The following table covers 6 crystals that contain chromium. The net spin moment per atom, density of states near the Fermi level and degree of spin polarisation near the Fermi level given there were calculated in VASP with MS2. The mean atomic mass is simply derived from the formula and is not a calculated result.

\begin{tabular}{lrrrr}
\hline
crystal & net moment per atom (μB) & DOS within 0.2 eV of the Fermi level (states/eV per atom) & degree of spin polarisation (\%) & mean atomic mass (u) \\
\hline
Cr3Se4 (C2/m) & 1.4 & 0.3 & 71.0 & 67.4 \\
CrN (rock salt) & 1.5 & 0.3 & 67.9 & 33.0 \\
ZrCrN2 (P4/mmm) & 0.7 & 0.3 & 1.2 & 42.8 \\
NbCrN2 (P-6m2) & 0.2 & 0.5 & 80.0 & 43.2 \\
CrIr3 (Cu3Au type) & 0.3 & 0.7 & 39.3 & 157.2 \\
BaCrO3 (cubic perovskite) & 0.4 & 0.7 & 100.0 & 47.5 \\
\hline
\end{tabular}

There is a general tendency for the net spin moment per atom to be smaller where the density of states near the Fermi level is higher. This does not hold for BaCrO3 and NbCrN2. The density of states near the Fermi level of BaCrO3 is higher, at 0.7 states/eV per atom against 0.5 states/eV per atom, but its net spin moment per atom is larger, at 0.4 μB against 0.2 μB. In the table, CrN has the largest net spin moment per atom and NbCrN2 the smallest net spin moment per atom, with values of 1.5 μB and 0.2 μB respectively.